Worked example: band gap on the k-point mesh, formation energy and net spin moment per atom outside the frozen 4f shells of crystals of space group P2_1/c

This table gives calculated values of band gap on the k-point mesh, formation energy and net spin moment per atom outside the frozen 4f shells for 9 crystals of space group P2_1/c. The calculations were done with PBE+U in VASP. Gaps under 0.1 eV are given as zero. Bear in mind that the mean atomic mass needs no calculation of this kind, since it comes straight from the formula.

```
crystal     gap on the k-point mesh (eV)  formation energy (eV/atom)  mean atomic mass (u)  net moment per atom, without frozen 4f (μB)
Nd2NiRuO6                           0.00                       -2.61                 54.42                                         0.00
PrGdIr2Si2                          0.00                       -0.94                123.13                                         1.20
Ho2NiRuO6                           0.00                       -2.69                 58.56                                         0.00
Tm2CrPtO6                           0.30                       -2.75                 68.09                                         0.20
Pr2VFeO6                            1.34                       -3.00                 48.46                                         0.30
Sm2VFeO6                            1.42                       -3.05                 50.35                                         0.30
Eu2HoTaO6                           1.65                       -3.60                 74.58                                         1.40
Ho2MnNiO6                           1.91                       -2.88                 53.95                                         0.50
Sm2TiMnO6                           2.04                       -3.44                 49.95                                         0.00
```

In most cases, a crystal whose formation energy is higher has a smaller band gap on the k-point mesh. Compare Ho2MnNiO6 with Sm2VFeO6. Although Ho2MnNiO6 has the higher formation energy of the two (-2.88 eV/atom and -3.05 eV/atom), its band gap on the k-point mesh of 1.91 eV is larger than the 1.42 eV of Sm2VFeO6.